# Films with (010) faces: mean nearest-neighbour distance, electron affinity and surface energy

The table below lists the mean nearest-neighbour distance, electron affinity and surface energy of 7 films with (010) faces, all calculated with vdW-DF-cx in SIESTA 5.4.2.

| crystal | crystal structure | film | mean nearest-neighbour distance (Å) | electron affinity (eV) | surface energy (J/m²) |
|---|---|---|---|---|---|
| TiSiO4(010) | Cmmm | 15.7 Å | 1.828 | 6.648 | 1.495 |
| SiGeO4(010) | Cmmm | 12.4 Å | 1.811 | 5.975 | 1.413 |
| Ta2O5(010) | Cmmm | 13.0 Å | 1.932 | 4.648 | 0.927 |
| ZnWO4(010) | P2/c | 11.6 Å | 1.873 | 4.235 | 0.656 |
| CdSb(010) | Pbca | 8.3 Å | 2.809 | 3.816 | 0.504 |
| CaZnF4(010) | Cmmm | 14.1 Å | 2.085 | 3.331 | 0.649 |
| ZrO2(010) | P2_1/c | 10.5 Å | 2.045 | 1.226 | 2.727 |

TiSiO4(010) has the largest electron affinity in the table, at 6.648 eV, and ZrO2(010) has the smallest electron affinity, at 1.226 eV. A smaller electron affinity is usually found in the crystals with a larger mean nearest-neighbour distance, although not in every case. Compare CdSb(010) with ZrO2(010). Although CdSb(010) has a larger mean nearest-neighbour distance (2.809 Å versus 2.045 Å), its electron affinity is larger (3.816 eV versus 1.226 eV).